**Change in volume per atom, maximum gap near the Fermi level and distance to the site's neighbours of phosphorus-doped crystals**

The table below lists the change in volume per atom, maximum gap near the Fermi level and distance to the site's neighbours of 17 phosphorus-doped crystals, calculated with r2SCAN in VASP.

| crystal | crystal structure | defect | change in volume (%) | max. gap near the Fermi level (eV) | mean distance to neighbours (Å) |
|---|---|---|---|---|---|
| Si4SnC5 | R3m | P-doped, cell of 40 atoms | 2.902 | 0.27 | 2.19 |
| Pb4SeS3 | Pmmm | P-doped, cell of 32 atoms | -1.427 | 0.41 | 2.93 |
| Si3Ge | Pmma | P-doped, cell of 32 atoms | -0.767 | 0.45 | 2.34 |
| Cd2HgTe3 | P3m1 | P-doped, cell of 24 atoms | -2.983 | 0.52 | 2.51 |
| VAg3Se3S | R3m | P-doped, cell of 32 atoms | -0.338 | 0.58 | 2.37 |
| AgSbO3 | Fd-3m | P-doped, cell of 40 atoms | -4.205 | 0.59 | 1.73 |
| Si3Ge2 | R-3m | P-doped, cell of 30 atoms | -0.774 | 0.62 | 2.37 |
| SnO2 | Pa-3 | P-doped, cell of 24 atoms | 8.150 | 0.66 | 2.17 |
| Na2PdC2 | P-3m1 | P-doped, cell of 30 atoms | 3.781 | 0.75 | 1.59 |
| Zn3HgSe2S2 | Pmm2 | P-doped, cell of 32 atoms | 0.033 | 1.11 | 2.31 |
| Al3Ga4As7 | R3m | P-doped, cell of 42 atoms | -0.568 | 1.35 | 2.39 |
| NbAg3Se4 | P-43m | P-doped, cell of 32 atoms | -0.862 | 1.37 | 2.42 |
| K2S | antifluorite | P-doped, cell of 24 atoms | 1.766 | 1.71 | 3.29 |
| ScBiSO2 | P-6m2 | P-doped, cell of 30 atoms | 0.547 | 1.78 | 2.98 |
| Al2Se3 | R3 | P-doped, cell of 40 atoms | -0.833 | 1.78 | 2.41 |
| GeC | zinc blende | P-doped, cell of 32 atoms | -1.505 | 1.85 | 1.83 |
| MgS | rock salt | P-doped, cell of 54 atoms | 0.400 | 2.75 | 2.62 |

The maximum gap near the Fermi level was largest for P-doped MgS (2.75 eV) and smallest for P-doped Si4SnC5 (0.27 eV). We found no clear connection between the distance to the site's neighbours and the maximum gap near the Fermi level of these crystals. P-doped Pb4SeS3 and P-doped ScBiSO2 had nearly the same distance to the site's neighbours (2.93 Å and 2.98 Å) but clearly different maximum gaps near the Fermi level (0.41 eV and 1.78 eV).